## Crystals of space group Pmm2: density and formation energy

Calculations with PBEsol in VASP gave the density and formation energy of 9 crystals of space group Pmm2, which are listed in the table.

| crystal | density (g/cm³) | formation energy (eV/atom) |
|---|---|---|
| MgNiPBr | 3.75 | -0.3668 |
| CaSe3 | 4.53 | -0.8898 |
| Ti2Al6Co2NiCu | 5.19 | -0.3783 |
| Ga3In3As5P | 5.33 | -0.2371 |
| LuGaAsP | 5.71 | -0.5075 |
| CoNi2PdSi2Ge2 | 7.96 | -0.4004 |
| Cu6SiSn | 8.60 | -0.0495 |
| ZrHfNb2N4 | 9.70 | -1.6218 |
| CoCu2Ag | 9.70 | 0.2732 |

The highest formation energy in the table belonged to CoCu2Ag (0.2732 eV/atom), the lowest to ZrHfNb2N4 (-1.6218 eV/atom). No clear connection between the density and the formation energy appeared in these data. The 3 crystals that contain copper averaged -0.0515 eV/atom in formation energy, while all other crystals averaged -0.6706 eV/atom.